## Crystals that contain aluminium: calculated effective hole mass and mean nearest-neighbour distance

Using GPAW at the LDA level, the effective hole mass and mean nearest-neighbour distance were computed for 11 crystals that contain aluminium, and the table below reports them.

| crystal | hole mass (mₑ) | mean nearest-neighbour distance (Å) |
|---|---|---|
| LaScAlBiO6 (R3) | 3.309 | 2.010 |
| LiAl2AgS4 (I-4) | 1.583 | 2.293 |
| LaYAl2O6 (R32) | 0.971 | 1.968 |
| Al5GaP2N4 (P31m) | 0.585 | 1.961 |
| AlSbO3 (P4mm) | 0.415 | 1.891 |
| TaAlGe2O6 (Fm-3m) | 0.408 | 2.026 |
| Al4As3P (P3m1) | 0.313 | 2.406 |
| Al3CuAs2Te2 (P-4m2) | 0.262 | 2.471 |
| Al4As3P (Amm2) | 0.257 | 2.400 |
| AlGaAsP (P3m1) | 0.207 | 2.385 |
| Al2GaAs3 (Imm2) | 0.186 | 2.439 |

- Across the table, crystals with a larger effective hole mass mostly have a smaller mean nearest-neighbour distance, although the link is not strict.
- A counterexample appears with LaScAlBiO6 and AlSbO3: with 3.309 mₑ against 0.415 mₑ, LaScAlBiO6 has the larger effective hole mass, and still its mean nearest-neighbour distance is larger, at 2.010 Å compared with 1.891 Å.
- Another case that does not follow the tendency involves LiAl2AgS4 and Al5GaP2N4. The effective hole mass of LiAl2AgS4 is larger (1.583 mₑ against 0.585 mₑ), but its mean nearest-neighbour distance of 2.293 Å is larger than that of Al5GaP2N4, which is 1.961 Å.
- The largest mean nearest-neighbour distance in this set belongs to Al3CuAs2Te2 (2.471 Å), and the smallest mean nearest-neighbour distance belongs to AlSbO3 (1.891 Å).